For this report I calculated the effective hole mass and mean nearest-neighbour distance of 10 crystals that contain fluorine with PBE+D3(BJ), using CP2K 2026.2, and the results are collected in the table.

```
crystal                    hole mass (mₑ)  mean nearest-neighbour distance (Å)
Cs5RbF6 (P-3m1)                     3.241                               2.9861
K4AsF (R-3m)                        1.357                               2.8748
CsPbIF2 (Pmmm)                      1.780                               2.8286
BaSrCl2F2 (Imma)                    1.750                               2.7433
Sr4H3F5 (P-43m)                     4.957                               2.5227
Sr4H7F (P-43m)                      0.428                               2.5171
CsIF2 (R-3m)                        2.111                               2.3649
RbIF2 (R-3m)                        2.197                               2.3165
CsMgF3 (cubic perovskite)           1.368                               2.2896
AgAuF4 (I4/mcm)                     3.059                               2.0697
```

Of all the crystals in the table, Cs5RbF6 has the largest mean nearest-neighbour distance (2.9861 Å) and AgAuF4 the smallest (2.0697 Å). I could not find any clear relation between the mean nearest-neighbour distance and the effective hole mass in this table.